Computed formation energies for a set of crystals that contain tantalum

The following table gives calculated values for the formation energies of 12 crystals that contain tantalum. The calculations were carried out in Quantum ESPRESSO 7.5 with PBE. We should point out that the mean atomic mass is simply obtained from the formula and was not calculated.

| crystal | structure | mean atomic mass (u) | formation energy (eV/atom) |
|---|---|---|---|
| Ta3Ge2PbC2 | Cmm2 | 115 | 0.48 |
| Ta4Al8Cu3Pt | Immm | 83 | -0.08 |
| TaO2 | P4_2/mnm | 71 | -2.57 |
| TaMo | CsCl type | 138 | -0.19 |
| TaNb5N6 | P-6m2 | 61 | -1.13 |
| Ta5P6 | P6_3/mcm | 99 | -0.57 |
| Ta8C3N5 | Pmm2 | 97 | -0.81 |
| TiTa2NbO8 | Cmm2 | 53 | -2.70 |
| TaMo6 | Fmmm | 108 | -0.04 |
| ZrTaMo | Cmme | 123 | 0.05 |
| HfTaMoC3 | C2/c | 82 | -0.53 |
| TiTa2NbO8 | Cmmm | 53 | -2.69 |

Of the crystals in the table, Ta3Ge2PbC2 has the highest formation energy, 0.48 eV/atom, and TiTa2NbO8 (Cmm2) has the lowest, -2.70 eV/atom. The table suggests a connection between formation energy and mean atomic mass. Crystals with a higher formation energy usually show a higher mean atomic mass as well. The trend does not hold for Ta3Ge2PbC2 and TaMo. Although the formation energy of Ta3Ge2PbC2 is higher (0.48 eV/atom compared with -0.19 eV/atom), its mean atomic mass of 115 u is lower than the 138 u of TaMo. The same kind of deviation appears for Ta4Al8Cu3Pt and Ta5P6. The formation energy is higher for Ta4Al8Cu3Pt (-0.08 eV/atom) than for Ta5P6 (-0.57 eV/atom), and yet Ta4Al8Cu3Pt has the lower mean atomic mass, 83 u compared with 99 u.